We calculated the volume per atom, density and band gap of 11 crystals that contain nitrogen with vdW-DF2, using SIESTA. The results are collected in the table. We did not compute the mean atomic mass. It was obtained from the chemical formula.

| crystal | structure | volume per atom (Å³) | density (g/cm³) | mean atomic mass (u) | band gap (eV) |
|---|---|---|---|---|---|
| Ca2NCl | R-3m | 20.1 | 2.68 | 32.40 | 2.5 |
| KCuMoN2 | P-4m2 | 17.8 | 4.24 | 45.32 | 0.0 |
| YN | rock salt | 15.6 | 5.49 | 51.46 | 0.4 |
| ScAlN2 | P3m1 | 13.2 | 3.15 | 24.99 | 3.1 |
| ScN | rock salt | 12.1 | 4.03 | 29.48 | 0.2 |
| TaWN2 | Pmm2 | 11.3 | 14.43 | 98.20 | 0.0 |
| HfTi2CN2 | P3m1 | 11.3 | 7.73 | 52.37 | 0.0 |
| Sc2AlN3 | Immm | 11.2 | 3.94 | 26.49 | 0.7 |
| Si3N4 | P6_3/m | 11.1 | 3.01 | 20.04 | 4.3 |
| V2N | I4_1/amd | 11.1 | 5.80 | 38.63 | 0.0 |
| AlN | rock salt | 8.9 | 3.81 | 20.49 | 4.2 |

On the whole, the density tended to be lower where the band gap was larger. Comparing AlN with Ca2NCl gave an exception. AlN had a larger band gap, 4.2 eV against 2.5 eV, and still a density that was higher, 3.81 g/cm³ against 2.68 g/cm³. The density was highest for TaWN2 (14.43 g/cm³) and lowest for Ca2NCl (2.68 g/cm³).